## Effective electron mass, band gap and formation energy calculated for crystals that contain magnesium

The following table reports calculated effective electron mass, band gap and formation energy for 11 crystals that contain magnesium, obtained with PBEsol in Quantum ESPRESSO 7.5. The mean atomic mass is determined by the composition and is therefore not an outcome of the calculations.

```
crystal              electron mass (mₑ)  band gap (eV)  formation energy (eV/atom)  mean atomic mass (u)
MgZnCd3Te5 (Cm)                   0.085           1.00                      -0.457                106.49
MgZn3Te4 (I-42m)                  0.107           1.44                      -0.487                 91.36
MgZn4S5 (R3m)                     0.181           2.17                      -0.933                 44.61
Mg3Se2S (Imm2)                    0.206           2.61                      -1.277                 43.82
MgAl4SnN6 (Cm)                    0.277           2.35                      -1.130                 27.92
MgSnO3 (R-3)                      0.289           2.69                      -2.139                 38.20
NaLiMgGeO4 (C2/m)                 0.374           3.10                      -2.105                 23.86
Ca2LiMg2B3N6 (Fmmm)               0.377           1.96                      -1.046                 18.01
Ca2MgHgI2N2 (Cmm2)                0.406           0.83                      -0.740                 73.36
BaLi2MgAs2O8 (P-3)                0.497           3.92                      -2.089                 32.38
MgZrTlIr (F-43m)                  1.065           0.67                      -0.283                128.03
```

For the majority of entries, a crystal whose formation energy is higher than that of another has a smaller band gap. For BaLi2MgAs2O8 and MgSnO3 the trend is reversed: BaLi2MgAs2O8 has the higher formation energy of the two (-2.089 eV/atom against -2.139 eV/atom), while its band gap is larger (3.92 eV against 2.69 eV). A mean band gap of 3.24 eV is found for the 3 crystals that contain oxygen, and one of 1.63 eV for all others. Values of the band gap span the interval between 0.67 eV, found for MgZrTlIr, and 3.92 eV, found for BaLi2MgAs2O8.

Band gaps calculated with PBEsol are usually smaller than measured ones.